In this example we look at 6 films that contain strontium. For each of them the table gives the surface energy and mean nearest-neighbour distance, all calculated with PET-OMAD-S+D3(BJ) using UPET.

```
crystal          crystal structure    film  surface energy (J/m²)  mean nearest-neighbour distance (Å)
Sr2HfTiO6(100)                I4/m  11.2 Å                    1.6                                2.031
Sr2Ca2SiGe(100)             Pmn2_1   4.9 Å                    0.8                                2.932
SrCaTi2O6(100)               I-42m  10.8 Å                    1.5                                1.966
Sr2MgB2S6(100)                C2/m   9.7 Å                    0.7                                2.079
SrNiO3(10-10)               P6_3mc   4.6 Å                    1.0                                1.982
SrSnS3(010)                   Pnma   5.8 Å                    0.9                                2.515
```

There is a clear inverse trend between the surface energy and the mean nearest-neighbour distance. On the whole, the crystals with a higher surface energy show a smaller mean nearest-neighbour distance. We should not expect the rule to hold for every pair. For Sr2HfTiO6(100) and SrCaTi2O6(100), the surface energy values are 1.6 J/m² and 1.5 J/m², so Sr2HfTiO6(100) has the higher one, but the mean nearest-neighbour distance values are 2.031 Å and 1.966 Å, and the mean nearest-neighbour distance of Sr2HfTiO6(100) is larger.